Point defects in crystals that contain nitrogen, calculated maximum atomic spin moment, gap between filled and empty levels, change in volume per atom and distance to the site's neighbours

The table below lists the maximum atomic spin moment, gap between filled and empty levels, change in volume per atom and distance to the site's neighbours of 14 point defects in crystals that contain nitrogen, calculated with PBE in the unnamed code.

| crystal | crystal structure | defect | max. spin moment of an atom (μB) | gap between filled and empty levels (eV) | change in volume (%) | mean distance to neighbours (Å) |
|---|---|---|---|---|---|---|
| ScAlIn2N4 | P-42m | 6.25% Cd | 0.11 | 0.10 | 0.1 | 2.2466 |
| Sc4AlInN6 | C2 | Si-doped, cell of 48 atoms | 0.17 | 0.00 | 3.9 | 2.5102 |
| ZnSiN2 | Pna2_1 | Bi-doped, cell of 32 atoms | 0.18 | 0.00 | 5.4 | 2.1865 |
| Sr6AlGaN6 | P-6 | Si-doped, cell of 28 atoms | 0.18 | 0.00 | 6.1 | 2.3365 |
| Al3GaIn2N6 | P3m1 | Ge-doped, cell of 36 atoms | 0.20 | 0.00 | 4.7 | 2.4423 |
| YSc2Al2InN6 | P1 | 5.56% C | 0.35 | 0.44 | 0.5 | 2.1602 |
| Si5GeN8 | Pm | C-doped, cell of 28 atoms | 0.38 | 0.55 | 1.3 | 1.8311 |
| TaAlN2O | Cc | Ti-doped, cell of 30 atoms | 0.44 | 0.09 | −0.4 | 1.9004 |
| Sn3N4 | P6_3/m | C-doped, cell of 28 atoms | 0.50 | 0.02 | 1.2 | 2.1253 |
| ScGa2N3 | P6_3mc | 25% Cd | 0.65 | 0.00 | 5.9 | 2.2220 |
| Zr3Hf3N4O6 | Cm | 16.7% V | 0.80 | 0.32 | −1.7 | 2.0819 |
| Al6As3P2N | P31m | Er-doped, cell of 36 atoms | 2.65 | 0.08 | 1.9 | 2.2897 |
| LiSiNO | Pca2_1 | Mn-doped, cell of 32 atoms | 3.35 | 0.85 | 1.2 | 2.1107 |
| GaAlN2 | P3m1 | Fe-doped, cell of 32 atoms | 3.44 | 0.71 | 0.1 | 1.9670 |

We split the table into the 3 crystals that contain silicon and the rest. Their mean gaps between filled and empty levels were 0.47 eV and 0.16 eV. As a tendency, a larger gap between filled and empty levels went with a smaller distance to the site's neighbours in this table. An exception to this was found in ScAlIn2N4 with 6.25% Cd compared with C-doped Sn3N4: 0.10 eV against 0.02 eV for the gap between filled and empty levels, which is larger for ScAlIn2N4 with 6.25% Cd, but 2.2466 Å against 2.1253 Å for the distance to the site's neighbours, which is larger for ScAlIn2N4 with 6.25% Cd.